## Band gap, density and volume per atom of crystals of space group P1

Below are calculated band gap, density and volume per atom for 11 crystals of space group P1. Method: PBEsol, program: GPAW. No calculation is behind the mean atomic mass. It is read off the formula. These results don't show whether each crystal can be made. Some have only been described on paper.

```
crystal        band gap (eV)  density (g/cm³)  volume per atom (Å³)  mean atomic mass (u)
MgZn3Cd4O8              0.20            6.025                13.748                  49.9
Si6Ge3Sn3N16            2.54            4.628                12.386                  34.5
GaIn3Te3Se              0.00            6.793                26.765                 109.5
Si3SnSe4S4              1.68            3.572                25.067                  53.9
Li2AlGaTe2Se2           2.02            4.163                26.111                  65.5
Cs4H4Se3SO16            3.81            3.649                17.236                  37.9
Si4Ge6SnPb              0.00            5.064                23.883                  72.8
GaAg2BTeSe3             0.76            6.116                22.424                  82.6
ZrVTe3S5                0.00            5.178                21.974                  68.5
ZnCu2GeTe3Se            0.00            5.986                25.204                  90.9
Zn4Te2SeS               0.93            5.406                24.102                  78.5
```

As a rule, though with exceptions, the mean atomic mass is higher where the volume per atom is larger. Compare Li2AlGaTe2Se2 and GaAg2BTeSe3: Li2AlGaTe2Se2 has a volume per atom of 26.111 Å³ and GaAg2BTeSe3 one of 22.424 Å³, so Li2AlGaTe2Se2 has the larger volume per atom. Its mean atomic mass is lower, though: 65.5 u for Li2AlGaTe2Se2, 82.6 u for GaAg2BTeSe3.